Calculations with vdW-DF-C09 in SIESTA provide the elastic constant C12 and lattice parameter a of 9 crystals with the Heusler structure, which are given in the table below.

\begin{tabular}{lrr}
\hline
crystal & C12 (GPa) & a (Å) \\
\hline
Cs2HgTe & 19.18 & 8.65 \\
Cs2HgSe & 22.16 & 8.32 \\
Cs2HgS & 23.35 & 8.17 \\
LiMg2Ga & 33.60 & 6.65 \\
LiMg2Zn & 38.96 & 6.56 \\
LiMg2Ag & 40.50 & 6.61 \\
MgScAg2 & 74.32 & 6.66 \\
MgCdAg2 & 80.56 & 6.61 \\
MgAlAg2 & 81.99 & 6.47 \\
\hline
\end{tabular}

The largest lattice parameter a is found for Cs2HgTe and the smallest for MgAlAg2. The lattice parameter a and the elastic constant C12 tend to move in opposite directions: where the lattice parameter a is larger, the elastic constant C12 is usually lower. Compare MgScAg2 with LiMg2Zn. The lattice parameter a is larger for MgScAg2 (6.66 Å, against 6.56 Å), while the elastic constant C12 of MgScAg2 is higher (74.32 GPa, against 38.96 GPa). Along Cs2HgS 8.17 Å, Cs2HgSe 8.32 Å, Cs2HgTe 8.65 Å, where one element descends its group, the lattice parameter a rises steadily.